Surface energy, work function and band gap of films with (11-20) faces

I ran PBE calculations in GPAW 26.7.0 for 7 films with (11-20) faces. The table gives their surface energy, work function and band gap.

```
crystal            crystal structure    film  surface energy (J/m²)  work function (eV)  band gap (eV)
CuPt(11-20)                  WC type   5.5 Å                  1.773                5.10            0.0
LuAuGe(11-20)                 P6_3mc   8.9 Å                  1.213                3.97            0.0
CaZrCu2Sn2(11-20)                R3m   9.0 Å                  1.207                3.76            0.0
Pt2Si3(11-20)               P6_3/mmc   3.9 Å                  1.156                4.89            0.0
Al(11-20)                        hcp   7.1 Å                  0.996                4.12            0.0
CaAlSi(11-20)                  P-6m2  12.6 Å                  0.969                4.13            0.0
CaGa2Sb2(11-20)                 R-3m   6.5 Å                  0.602                4.05            0.0
```

There is no clear link between work function and surface energy among these crystals. 3 crystals in the table contain calcium. Their mean surface energy is 0.926 J/m², against 1.284 J/m² for the others.